# Calculated elastic constant C11, minimum optical phonon frequency and mean nearest-neighbour distance for a set of crystals of space group P3m1

Listed below are 19 crystals of space group P3m1 together with their elastic constant C11, minimum optical phonon frequency and mean nearest-neighbour distance. These quantities were computed with PET-OMat-S, and the calculations were run in UPET.

| crystal | C11 (GPa) | min. optical phonon at Γ (cm⁻¹) | mean nearest-neighbour distance (Å) |
|---|---|---|---|
| Hg8Te3Se4S | 56.5 | 12 | 2.732 |
| Cu6Te2SeS3 | 80.0 | 24 | 2.338 |
| MgZn2CdS4 | 89.8 | 39 | 2.409 |
| Al2Ga3In3As8 | 98.4 | 26 | 2.531 |
| Zn5CdSe2S4 | 98.5 | 32 | 2.389 |
| Al5GaSb3As3 | 101.3 | 36 | 2.549 |
| AgAu3Pd | 118.8 | 52 | 2.718 |
| Co2BrN | 133.5 | 97 | 1.981 |
| Mn3Co2PtSb3 | 166.8 | 62 | 2.518 |
| MgCoO2 | 177.6 | 127 | 1.996 |
| Ga2InB3N6 | 254.1 | 66 | 1.705 |
| Si3Pb2C5 | 276.0 | 48 | 1.987 |
| NiPd | 279.2 | 56 | 2.556 |
| Co2Ni6Si3Ge | 316.8 | 73 | 2.334 |
| HfSi3C4 | 365.1 | 75 | 1.934 |
| TaNb3Mo2C3 | 412.0 | 51 | 2.165 |
| Ta3NbC2 | 412.9 | 55 | 2.194 |
| MnCoRu2 | 465.3 | 137 | 2.483 |
| Ta2NbCN2 | 553.4 | 109 | 2.231 |

In general, the minimum optical phonon frequency tends to be higher where the elastic constant C11 is higher. TaNb3Mo2C3 and Co2BrN do not follow the tendency. The elastic constant C11 is 412.0 GPa for TaNb3Mo2C3 and 133.5 GPa for Co2BrN, so higher for TaNb3Mo2C3, while the minimum optical phonon frequency of TaNb3Mo2C3 (51 cm⁻¹) is lower than that of Co2BrN (97 cm⁻¹). The elastic constant C11 ranges from 56.5 GPa for Hg8Te3Se4S to 553.4 GPa for Ta2NbCN2.